vdW-DF-cx calculations in SIESTA supplied the electron affinity, band gap and surface energy of the 9 films that contain oxygen in the following table.

| crystal | crystal structure | film | electron affinity (eV) | band gap (eV) | surface energy (J/m²) |
|---|---|---|---|---|---|
| KCaCO3F(11-20) | P-6m2 | 10.3 Å | 1.309 | 4.38 | 0.629 |
| TiO2(100) | C2/m | 5.9 Å | 4.700 | 3.22 | 0.630 |
| ZnWO4(010) | P2/c | 5.8 Å | 3.948 | 3.44 | 0.644 |
| ZnO(001) | rock salt | 14.9 Å | 3.901 | 0.99 | 1.192 |
| MgO(001) | rock salt | 10.5 Å | 1.217 | 3.84 | 1.277 |
| HfO2(100) | P4_2/nmc | 3.6 Å | 2.200 | 3.88 | 1.284 |
| InGaZnO4(11-20) | R3m | 8.2 Å | 4.763 | 1.35 | 1.349 |
| Al2CuAgO4(11-20) | P-6m2 | 5.8 Å | 3.797 | 1.17 | 1.703 |
| SnO2(001) | rutile | 6.4 Å | 6.348 | 0.53 | 1.886 |

Sorting the table by electron affinity shows the band gap decreasing for the most part. TiO2(100) and ZnO(001) do not fit the pattern. With 4.700 eV, TiO2(100) has a larger electron affinity than ZnO(001) with 3.901 eV, yet the band gap of TiO2(100) (3.22 eV) is larger than that of ZnO(001) (0.99 eV). SnO2(001) shows the largest electron affinity in the table (6.348 eV), MgO(001) the smallest (1.217 eV). For ZnWO4(010) and ZnO(001) the electron affinity is nearly equal (3.948 eV, 3.901 eV), while the band gap differs markedly (3.44 eV, 0.99 eV).